The following table covers 11 crystals of space group R-3c. Their formation energy and minimum direct gap are not measured values but results of PBE calculations that I carried out with Quantum ESPRESSO 7.5. The column of mean atomic masses is derived from the formulas alone.

| crystal | formation energy (eV/atom) | mean atomic mass (u) | minimum direct gap (eV) |
|---|---|---|---|
| Rb3AuO2 | -0.9650 | 80.90 | 1.9 |
| Rb3CuO2 | -0.9850 | 58.66 | 1.5 |
| Li3AuO2 | -1.2720 | 41.63 | 3.5 |
| NbCuO3 | -1.8764 | 40.89 | 0.4 |
| Sr4PdO6 | -2.2016 | 50.26 | 1.6 |
| YBO3 | -2.2380 | 29.54 | 3.6 |
| Ca4PdO6 | -2.2933 | 32.98 | 1.8 |
| Sr4HfO6 | -2.9634 | 56.81 | 3.8 |
| La2O3 | -3.3739 | 65.16 | 4.1 |
| Sc2O3 | -3.5186 | 27.58 | 4.3 |
| Y2O3 | -3.5420 | 45.16 | 4.6 |

At 4.6 eV, the minimum direct gap of Y2O3 is the largest in the set. The smallest minimum direct gap belongs to NbCuO3, with 0.4 eV. A larger minimum direct gap usually goes with a lower formation energy in this table. The tendency does not hold for Rb3AuO2 and NbCuO3. The minimum direct gap is 1.9 eV for Rb3AuO2 and 0.4 eV for NbCuO3, so it is larger for Rb3AuO2, whereas the formation energy of Rb3AuO2 (-0.9650 eV/atom) is higher than that of NbCuO3 (-1.8764 eV/atom). The series Sc2O3 4.3 eV, Y2O3 4.6 eV, La2O3 4.1 eV differs in one element only, taken from successive rows of one group. The minimum direct gap rises at some steps and falls at others.